### Distance to the site's neighbours, change in volume per atom and substitution energy across indium-doped crystals

What follows is a table of 13 indium-doped crystals, each given with its distance to the site's neighbours, change in volume per atom and substitution energy. None of these figures was measured: they come from calculations with SevenNet-l3i5, carried out in SevenNet 0.13.0.

```
crystal     crystal structure                      defect  mean distance to neighbours (Å)  change in volume (%)  substitution energy (eV)
SiPb                 wurtzite  In-doped, cell of 36 atoms                           2.6942                -0.637                     -0.43
PbO2                     Pa-3  In-doped, cell of 24 atoms                           2.2264                -0.375                     -0.57
Cu2HgSnSe4              I-42m  In-doped, cell of 40 atoms                           2.6471                -0.073                     -0.30
NiAg                     R-3m  In-doped, cell of 32 atoms                           2.7634                 0.473                     -0.74
AuIrMo6                  Pm-3  In-doped, cell of 32 atoms                           2.8606                 0.620                      0.03
Nb3W                    Fm-3m  In-doped, cell of 32 atoms                           2.9141                 0.646                      0.93
Ag2GeS3                Cmc2_1  In-doped, cell of 36 atoms                           2.4994                 1.307                     -0.13
GeC                       R3m  In-doped, cell of 30 atoms                           2.1973                 1.885                      1.61
RuSi                CsCl type  In-doped, cell of 32 atoms                           2.6600                 2.095                      2.24
SiC3                     P3m1  In-doped, cell of 36 atoms                           2.1396                 2.139                      3.96
Zn3Al2S6                   R3  In-doped, cell of 33 atoms                           2.5190                 2.159                      0.88
SrTiO3       cubic perovskite  In-doped, cell of 40 atoms                           2.0979                 2.757                      6.71
SiC                  wurtzite  In-doped, cell of 36 atoms                           2.1610                 2.762                      3.20
```

The substitution energy ranges from -0.74 eV for In-doped NiAg to 6.71 eV for In-doped SrTiO3. There is a general tendency for the substitution energy to be higher where the change in volume per atom is larger. The trend fails for In-doped NiAg against In-doped SiPb: In-doped NiAg leads in change in volume per atom (0.473 % against -0.637 %), but its substitution energy is lower (-0.74 eV against -0.43 eV). For the 3 members of the table that contain carbon, the mean substitution energy comes to 2.92 eV. The other crystals reach a mean of 0.86 eV.

The defect energies apply to neutral defects, with atoms exchanged with the pure elements.